### Table of maximum atomic spin moments for crystals of four elements

The maximum atomic spin moments of 12 crystals of four elements were calculated with r2SCAN. The program was VASP 6.6.1. The results are in the table. The structures used here come from an earlier relaxation with PBE+U. The mean atomic mass needs no calculation of the crystal. The formula is enough. A calculation like this does not show that a crystal can be made. Some of these crystals exist only on paper.

```
crystal,max. spin moment of an atom (μB),mean atomic mass (u)
MnTl2O2F (C2/m),4.4,86
Ba2CrInO5 (Ima2),2.7,58
CrMoBiO6 (P4_2nm),2.8,50
Sr4VRhO8 (P4/mmm),0.0,45
Lu3YV4O16 (C222),0.0,45
BaSrFeF6 (Aea2),3.7,44
Zn7CdCo2O10 (P3m1),2.6,42
MnCdGeO5 (C2/c),2.9,40
AlInNi2O5 (P6_3/mmc),1.6,38
CsKNi2F8 (P4/nmm),2.1,37
Ca3MnRu2O9 (P1),4.2,35
K2VNiF7 (Imma),1.9,29
```

Compare the mean atomic mass with the maximum atomic spin moment. No clear pattern appears. The mean maximum atomic spin moment is 0.6 μB for the 3 crystals that contain vanadium. For the others it is 3.0 μB.